### Films that contain rhodium: surface energy and density of states near the Fermi level

For 14 films that contain rhodium, this entry gives surface energy and density of states near the Fermi level as obtained from PBE calculations in VASP.

| crystal | crystal structure | film | surface energy (J/m²) | DOS within 0.2 eV of the Fermi level (states/eV per atom) |
|---|---|---|---|---|
| Al2PtRh(110) | P4/mmm | 11.0 Å | 1.2 | 0.37 |
| RhSi(001) | P2_1/c | 5.1 Å | 1.4 | 0.46 |
| LaRh2As2(100) | P4/nmm | 8.7 Å | 0.9 | 0.53 |
| Al2CoRh(110) | P4/mmm | 6.2 Å | 2.0 | 0.57 |
| CdRh2Pb3(110) | Fmm2 | 5.0 Å | 0.7 | 0.59 |
| Al4CuRh(100) | I422 | 6.0 Å | 1.5 | 0.61 |
| RhPb2(101) | I4/mcm | 11.2 Å | 0.5 | 0.67 |
| SrRh2Ge2(101) | I4/mmm | 7.9 Å | 1.2 | 0.69 |
| CoRhAs(010) | Pnma | 5.7 Å | 1.5 | 1.03 |
| HfGaRh(10-10) | P-62m | 6.3 Å | 2.0 | 1.08 |
| CuRh(11-20) | WC type | 5.3 Å | 1.9 | 1.33 |
| RhRu2(0001) | CdI2 type | 13.2 Å | 2.8 | 1.40 |
| Rh5Ir(100) | C2/m | 13.3 Å | 2.0 | 1.43 |
| Rh2Ir(11-20) | CdI2 type | 5.4 Å | 2.6 | 2.11 |

Between RhPb2(101), at 0.5 J/m², and RhRu2(0001), at 2.8 J/m², lie all other surface energies of the table. In most cases, a crystal whose surface energy is higher also has a higher density of states near the Fermi level.

Against the trend, RhSi(001) combines a higher surface energy than RhPb2(101) (1.4 J/m² versus 0.5 J/m²) with a lower density of states near the Fermi level (0.46 states/eV per atom versus 0.67 states/eV per atom). Also at odds with the tendency is Al2CoRh(110) relative to SrRh2Ge2(101). Its surface energy (2.0 J/m²) is higher than that of SrRh2Ge2(101) (1.2 J/m²), and still its density of states near the Fermi level (0.57 states/eV per atom) is lower than the value for SrRh2Ge2(101) (0.69 states/eV per atom).